Table of minimum direct gap and effective electron mass for crystals of three elements

Below are 9 crystals of three elements. For each, the minimum direct gap and effective electron mass were calculated with LDA, using SIESTA 5.4.2. Each structure had first been relaxed with a different method, r2SCAN.

| crystal | structure | minimum direct gap (eV) | electron mass (mₑ) |
|---|---|---|---|
| Na3SbO4 | P-43n | 2.324 | 0.393 |
| SnSiO4 | C222_1 | 2.947 | 0.544 |
| SrGa2Se4 | Cccm | 1.948 | 0.332 |
| Zr3Ge3N8 | R3 | 2.301 | 1.464 |
| Ga6As5P | P3m1 | 0.525 | 0.038 |
| Ti2Bi2O7 | Fd-3m | 2.596 | 0.805 |
| Cd2SeS | P3m1 | 0.550 | 0.069 |
| ScAlO3 | P6_3/mmc | 4.441 | 1.305 |
| AlBN2 | Pca2_1 | 4.466 | 0.648 |

A trend is visible. Crystals with a larger minimum direct gap mostly show a larger effective electron mass. Not every pair follows this. SnSiO4 has a minimum direct gap of 2.947 eV, and Zr3Ge3N8 one of 2.301 eV. The effective electron mass of SnSiO4 is smaller, however, at 0.544 mₑ compared with 1.464 mₑ.